Minimum direct gap and effective electron mass of crystals of three elements

For 13 crystals of three elements, the minimum direct gap and effective electron mass were calculated with PBE using SIESTA, and the results are collected below. The structures used here come from an earlier relaxation with rev-vdW-DF2. Keep in mind that the mean atomic mass comes straight from the formula, not from the calculations.

| crystal | structure | minimum direct gap (eV) | electron mass (mₑ) | mean atomic mass (u) |
|---|---|---|---|---|
| MgGeO2 | P4mm | 2.1 | 0.73 | 32 |
| MgPbI4 | R-3m | 1.9 | 0.72 | 123 |
| WMoO4 | P-3m1 | 1.3 | 0.64 | 57 |
| PtSnS4 | P2/m | 1.2 | 0.58 | 74 |
| AlB2N3 | Fmm2 | 2.4 | 0.49 | 15 |
| HfPtS4 | P2/m | 0.9 | 0.44 | 84 |
| ZrPtS4 | P2/m | 0.8 | 0.43 | 69 |
| Ge2IN | Pmn2_1 | 0.9 | 0.34 | 72 |
| HgSnS2 | R3m | 1.0 | 0.25 | 96 |
| Ge2SeS | P2_1/m | 1.1 | 0.25 | 64 |
| Sn4SeS3 | Pm | 0.9 | 0.20 | 81 |
| HgPbS2 | R3m | 1.0 | 0.14 | 118 |
| MgHgS2 | R3m | 0.8 | 0.09 | 72 |

Averaged over the 8 crystals that contain sulfur, the minimum direct gap is 1.0 eV. For the rest it is 1.7 eV. Crystals with a larger minimum direct gap mostly have a larger effective electron mass as well. HgPbS2 and ZrPtS4 go against this: HgPbS2 has a minimum direct gap of 1.0 eV and ZrPtS4 one of 0.8 eV, but the effective electron mass is 0.14 mₑ for HgPbS2 and 0.43 mₑ for ZrPtS4, so that of HgPbS2 is smaller.